## Crystals of three elements: maximum atomic spin moment and volume per atom

The table below covers 10 crystals of three elements. The maximum atomic spin moment and volume per atom in it were calculated with PBE, using GPAW. PBE usually gives volumes slightly larger than measured, and so densities slightly too low.

| crystal | max. spin moment of an atom (μB) | volume per atom (Å³) |
|---|---|---|
| MnGa2Se4 (I-42m) | 4.108 | 25.512 |
| LaCeZn17 (R3m) | 0.623 | 16.574 |
| MgMnAs2 (R3m) | 3.181 | 24.253 |
| TiCr2Ge6 (C222) | 1.072 | 14.872 |
| Fe5Pt2Ru (Cmmm) | 2.708 | 13.185 |
| MgMn4O8 (F-43m) | 2.378 | 10.714 |
| Co4Si3Ge (Pm) | 0.339 | 12.110 |
| Sr2MnO4 (I4/mmm) | 2.617 | 13.247 |
| Mn2TeO (P3m1) | 4.221 | 19.178 |
| Co6WMo (P-6m2) | 0.396 | 11.572 |

A crystal with a larger volume per atom here usually also has a larger maximum atomic spin moment, though it isn't a strict rule. If you compare LaCeZn17 with Fe5Pt2Ru, it goes against the trend. LaCeZn17 has the larger volume per atom (16.574 Å³ against 13.185 Å³), and still its maximum atomic spin moment (0.623 μB) is smaller than that of Fe5Pt2Ru (2.708 μB). Take the 5 crystals that contain manganese. Their mean volume per atom is 18.581 Å³. For the remaining crystals it's 13.663 Å³.